### Results for point defects in crystals that contain aluminium: maximum atomic spin moment and maximum gap near the Fermi level

For 11 point defects in crystals that contain aluminium we calculated the maximum atomic spin moment and maximum gap near the Fermi level with LDA in GPAW, and the results are in the table below. The structures used here come from an earlier relaxation with r2SCAN.

```
crystal	crystal structure	defect	max. spin moment of an atom (μB)	max. gap near the Fermi level (eV)
Al5As2P3	I-4m2	As vacancy, cell of 49 atoms	0.044	0.730
AlF3	R-3c	Cd-doped, cell of 32 atoms	0.193	6.527
LuAlO3	R3c	25% Cd	0.081	3.768
Ga3AlN4	P-43m	Pb-doped, cell of 32 atoms	0.112	1.379
Al2O3	R3m	Pb-doped, cell of 35 atoms	0.232	2.151
BaAlBO3F2	P-62c	Ba vacancy, cell of 47 atoms	0.100	6.242
AlGaB4N6	Pm	B vacancy (site 3 of 4), cell of 23 atoms	0.166	2.173
YAlO3	R32	25% Ti	0.667	2.884
LuAl2BiO6	R3	Sn-doped, cell of 40 atoms	0.262	1.448
AlBN2	P-4m2	Pb-doped, cell of 32 atoms	0.132	2.306
AlGa4InP6	P3m1	Ti-doped, cell of 36 atoms	0.568	0.472
```

In terms of maximum gap near the Fermi level, Ti-doped AlGa4InP6 sits at the low end with 0.472 eV and Cd-doped AlF3 at the high end with 6.527 eV. We see no clear connection between the maximum atomic spin moment and the maximum gap near the Fermi level here. Averaged over the 3 crystals that contain gallium, the maximum gap near the Fermi level is 1.341 eV. For the rest it is 3.257 eV.